## Calculated effective electron mass, effective hole mass and band gap of crystals that contain indium

For 10 crystals that contain indium, the effective electron mass, effective hole mass and band gap given below were calculated with PBE using VASP.

| crystal | structure | electron mass (mₑ) | hole mass (mₑ) | band gap (eV) |
|---|---|---|---|---|
| Al3Ga2InSb6 | P1 | 0.032 | 0.1 | 0.4 |
| YAlGa3In3N8 | Pm | 0.115 | 0.3 | 0.6 |
| Al5GaInAs7 | Cm | 0.076 | 0.2 | 1.0 |
| YAlIn2N4 | Pm | 0.140 | 1.6 | 0.7 |
| YSc3InN5 | R3m | 0.359 | 0.4 | 0.5 |
| Al3InAs4 | R3m | 0.069 | 0.2 | 0.8 |
| AlIn3BP5 | Cm | 0.322 | 0.2 | 0.4 |
| Al3GaIn4As2P6 | Pm | 0.074 | 0.2 | 0.4 |
| Ga4InP5 | Imm2 | 0.088 | 0.2 | 1.2 |
| AlIn3P4 | P-43m | 0.092 | 0.2 | 1.1 |

In most cases the effective hole mass is larger where the effective electron mass is larger. AlIn3BP5 departs from this: its effective electron mass is larger than that of YAlGa3In3N8 (0.322 mₑ against 0.115 mₑ), yet its effective hole mass is smaller (0.2 mₑ against 0.3 mₑ). For the 5 crystals that contain gallium, the mean effective electron mass is 0.077 mₑ, against 0.196 mₑ for the others. YSc3InN5 has the largest effective electron mass in the table, at 0.359 mₑ, and Al3Ga2InSb6 the smallest, at 0.032 mₑ.